# Crystals that contain zirconium and their formation energy and mean nearest-neighbour distance

For 11 crystals that contain zirconium, the formation energy and mean nearest-neighbour distance were calculated with LDA, using SIESTA 5.4.2. The results are given in the following table.

| crystal | structure | formation energy (eV/atom) | mean nearest-neighbour distance (Å) |
|---|---|---|---|
| Zr3Au | Pm-3n | -0.4148 | 2.7833 |
| ZrVW | Imma | -0.0808 | 2.7527 |
| ZrSnSe4 | P2/m | -0.8343 | 2.6911 |
| Zr2HfS6 | P-3m1 | -1.6836 | 2.5186 |
| ZrHfTiS6 | R3 | -1.7318 | 2.4436 |
| ZrSi4Ge5 | R3m | 0.1366 | 2.4187 |
| Zr2CN | R-3m | -1.7463 | 2.2957 |
| Zr3C | P6_322 | -0.4224 | 2.2696 |
| Zr3Ge2Sn3C4 | P3m1 | 0.2524 | 2.2448 |
| Zr3Ta3Ge2C4 | P3m1 | 0.0068 | 2.1471 |
| ZrRuN2 | C2/m | -1.3601 | 2.1293 |

Ordering the crystals by mean nearest-neighbour distance did not bring their formation energy into any evident pattern. For Zr3Ta3Ge2C4 and ZrRuN2, the mean nearest-neighbour distance nearly coincided (2.1471 Å against 2.1293 Å), but the formation energy did not (0.0068 eV/atom against -1.3601 eV/atom).